# Crystals that contain cadmium: calculated densities of states near the Fermi level

For 10 crystals that contain cadmium, the densities of states near the Fermi level given below were obtained from LAK calculations performed in VASP. The crystal structures had been relaxed beforehand with PBEsol. Unlike the other quantities, the mean atomic mass is obtained from the formula rather than from the calculations.

| crystal | mean atomic mass (u) | DOS within 0.2 eV of the Fermi level (states/eV per atom) |
|---|---|---|
| Nb6InCd (Pm-3) | 98 | 1.256 |
| CdCu3S4 (P3m1) | 54 | 0.659 |
| Ti2Cd (I4/mmm) | 69 | 0.486 |
| HgCdTe2 (P4/mmm) | 142 | 0.393 |
| Al2Cd4AgIr (R3m) | 100 | 0.342 |
| Cd3SnTe4 (P4/mmm) | 121 | 0.205 |
| Cd2TeSe (R-3m) | 108 | 0.184 |
| Cd2SnTeS2 (Imm2) | 89 | 0.111 |
| Cd3TeSe2 (Immm) | 104 | 0.106 |
| Cd3SnSe4 (P4/mmm) | 96 | 0.103 |

Within the present data, the density of states near the Fermi level gives no clear indication of the mean atomic mass.